# Volume per atom and density across a set of crystals of space group Pm-3m

For this exercise we calculated the volume per atom and density of 12 crystals of space group Pm-3m with PET-MAD-S 1.6, using UPET 0.3.1, and collected the results in the table. Mind that the mean atomic mass was not calculated in the same sense as the other columns: it is fixed by the chemical formula.

```
crystal,mean atomic mass (u),volume per atom (Å³),density (g/cm³)
Pb4SeS3,125,27.47,7.587
Sn3PbSe4,110,27.99,6.520
Y3TlC,97,23.58,6.805
Y3InC,79,23.75,5.502
Y3GaC,70,22.76,5.084
K4BrCl3,43,32.40,2.195
Sr3CaF8,38,15.53,4.055
Ca3PCl3,37,26.26,2.326
ZrTi3N4,36,10.31,5.857
Si,28,15.72,2.966
Mg3NF3,21,10.64,3.208
Be3NF3,14,6.84,3.398
```

The volume per atom ranges from 6.84 Å³ for Be3NF3 to 32.40 Å³ for K4BrCl3. Compare the volume per atom with the mean atomic mass: where one is larger, the other is usually higher too.

Compare K4BrCl3 with Y3TlC. Although K4BrCl3 has the larger volume per atom of the two (32.40 Å³ against 23.58 Å³), its mean atomic mass of 43 u is lower than the 97 u of Y3TlC. Among the crystals that contain nitrogen, 3 in number, the volume per atom averages 9.26 Å³. The other crystals average 23.94 Å³.